Below are 13 crystals that contain oxygen. For each, the table gives density and volume per atom, calculated with PET-OMAD-S+D3(BJ) in UPET 0.3.1.

| crystal | structure | density (g/cm³) | volume per atom (Å³) |
|---|---|---|---|
| Ta2O5 | Pmm2 | 8.571 | 12.230 |
| ZrSi3O8 | P-4m2 | 2.115 | 19.853 |
| CuScO2 | R-3m | 4.752 | 12.273 |
| Hf3GeO8 | Pmm2 | 9.627 | 10.581 |
| Si2SnO6 | C222 | 3.125 | 15.995 |
| LuYV2O8 | I-4m2 | 5.341 | 12.793 |
| MgGaInO4 | R3m | 5.630 | 11.495 |
| Ba2CaWO6 | I4/m | 6.905 | 14.298 |
| Na3VO4 | I-42m | 2.656 | 14.374 |
| TiSn3O8 | I-42m | 6.816 | 10.801 |
| HfMoO5 | Pm | 6.392 | 13.153 |
| KHf2BiO6 | Pmm2 | 8.527 | 13.652 |
| NbCl3O | P4_2/mnm | 3.333 | 21.447 |

The largest volume per atom belongs to NbCl3O (21.447 Å³). The smallest volume per atom belongs to Hf3GeO8 (10.581 Å³). In most cases, the density is lower when the volume per atom is larger. This is a tendency, not a law. Not every crystal fits. Ba2CaWO6 has a larger volume per atom than CuScO2 (14.298 Å³ against 12.273 Å³), but a higher density (6.905 g/cm³ against 4.752 g/cm³). Of the two, Ba2CaWO6 has the larger volume per atom. Still, it is the denser one. Its atoms are heavier on average: 59.46 u against 35.12 u for CuScO2. Density is mean atomic mass over volume per atom, so this explains it. A similar volume per atom does not mean a similar density. Ta2O5 and CuScO2 show this: 12.230 Å³ and 12.273 Å³, but 8.571 g/cm³ and 4.752 g/cm³.